Computed band gap, formation energy and density for crystals that contain oxygen

This table covers 8 crystals that contain oxygen. For each it gives band gap, formation energy and density, as calculated with PBE using GPAW.

| crystal | structure | band gap (eV) | formation energy (eV/atom) | density (g/cm³) |
|---|---|---|---|---|
| SrZrAl2O6 | Imm2 | 3.525 | -2.9983 | 5.12 |
| ZrTiO4 | Cmmm | 2.090 | -3.1700 | 4.75 |
| Sr4Bi2O | I4/mmm | 0.937 | -1.4791 | 5.76 |
| SrMnFeAsO6 | R3 | 0.791 | -1.6427 | 4.98 |
| BaSr2Ru3O9 | P4/mmm | 0.000 | -1.7422 | 6.62 |
| TiPbSeO2 | P4/mmm | 0.000 | -1.5699 | 7.21 |
| ZnGe3O4 | Cmmm | 0.000 | -0.7554 | 5.72 |
| Sr2TiIrO6 | I4/m | 0.000 | -2.3780 | 6.88 |

A larger band gap goes with a lower density in most cases here. Not every pair fits. For SrZrAl2O6 the band gap is 3.525 eV, for ZrTiO4 it is 2.090 eV, so SrZrAl2O6 has the larger band gap. Its density, 5.12 g/cm³, is still higher than that of ZrTiO4, 4.75 g/cm³.